## Computed density and volume per atom of crystals that contain silicon

This memo covers 10 crystals that contain silicon. For each one the table gives density and volume per atom, as calculated with PET-OMat-S in UPET 0.3.1.

```
crystal               density (g/cm³)  volume per atom (Å³)
Si6GeSnO16 (C2)                  2.67                15.966
Si5GeSn2 (Pm)                    3.86                24.242
CoNi3Si8 (R-3m)                  4.85                13.117
Zn2Si (antifluorite)             5.11                17.189
V3Si (P6_3/mmc)                  5.69                13.209
La4MnFe3Si4 (P-4m2)              6.02                20.484
CoNiSi (Pmn2_1)                  7.49                10.773
Bi2SiO5 (Cmc2_1)                 7.55                14.467
Ni4SiGe3 (R3)                    7.82                12.753
HgPdSi2 (Cmcm)                   8.44                17.869
```

The volume per atom is largest for Si5GeSn2, at 24.242 Å³, and smallest for CoNiSi, at 10.773 Å³. We could not find any clear link between density and volume per atom in these results.

As a reminder, density = mean atomic mass / volume per atom. In u and Å³ this comes out in g/cm³ after multiplying by 1.6605. Taking the 3 crystals that contain nickel as one group, their mean volume per atom is 12.214 Å³, while the rest of the table averages 17.632 Å³.